Calculated density and volume per atom of crystals of space group P312 that contain oxygen

For 10 crystals of space group P312 that contain oxygen, the density and volume per atom were calculated with MACE-MPA-0, using MACE 0.3.16, and the results are collected in the following table. Of the quantities listed, only the mean atomic mass is independent of the calculations, since it is fixed by the formula.

```
crystal    mean atomic mass (u)  density (g/cm³)  volume per atom (Å³)
InAg5AsO6                    63            7.559                13.943
TaPbAsO6                     62            7.193                14.341
PbSbAsO6                     56            6.463                14.271
SrBiAsO6                     52            5.837                14.779
LaTiTaO6                     52            6.202                13.795
LuTiTeO6                     50            6.509                12.654
SrGeTeO6                     43            5.029                14.081
AlGaCu2O4                    36            5.495                10.872
CaTiMoO6                     31            3.930                13.141
SiGeO4                       27            2.648                17.216
```

Within this set of crystals, the volume per atom does not appear to depend on the mean atomic mass in any systematic way. The volume per atom is largest for SiGeO4, at 17.216 Å³, and smallest for AlGaCu2O4, at 10.872 Å³.